# Mean nearest-neighbour distance and bulk modulus of crystals that contain indium

For 12 crystals that contain indium, the mean nearest-neighbour distance and bulk modulus given below were calculated with RPBE using SIESTA.

```
crystal           mean nearest-neighbour distance (Å)  bulk modulus (GPa)
AlInBi2 (Pmmm)                                 3.1181                41.6
GaInBiAs (Pmm2)                                2.7117                37.2
Sc3InN4 (P4/mmm)                               2.2587               169.8
Li3GaIn (R3m)                                  2.7968                30.9
AlGaInP3 (P3m1)                                2.4324                66.9
InAs (Pa-3)                                    2.6873                43.6
Y2ScInN4 (P2/m)                                2.3748               154.2
In2O3 (R-3c)                                   2.1906               132.4
In3AsP2 (Imm2)                                 2.6333                49.1
Sr3In (Fm-3m)                                  3.7908                17.9
In4Sb3As (P-43m)                               2.8195                36.1
GaInSbAs (Pmm2)                                2.6744                42.3
```

A higher bulk modulus tends to go with a smaller mean nearest-neighbour distance. AlInBi2 departs from this: its bulk modulus is higher than that of Li3GaIn (41.6 GPa against 30.9 GPa), yet its mean nearest-neighbour distance is larger (3.1181 Å against 2.7968 Å). Of the crystals listed, Sc3InN4 has the highest bulk modulus (169.8 GPa) and Sr3In the lowest bulk modulus (17.9 GPa). Crystals that contain arsenic, 5 in number, average a bulk modulus of 41.7 GPa, the others 87.7 GPa.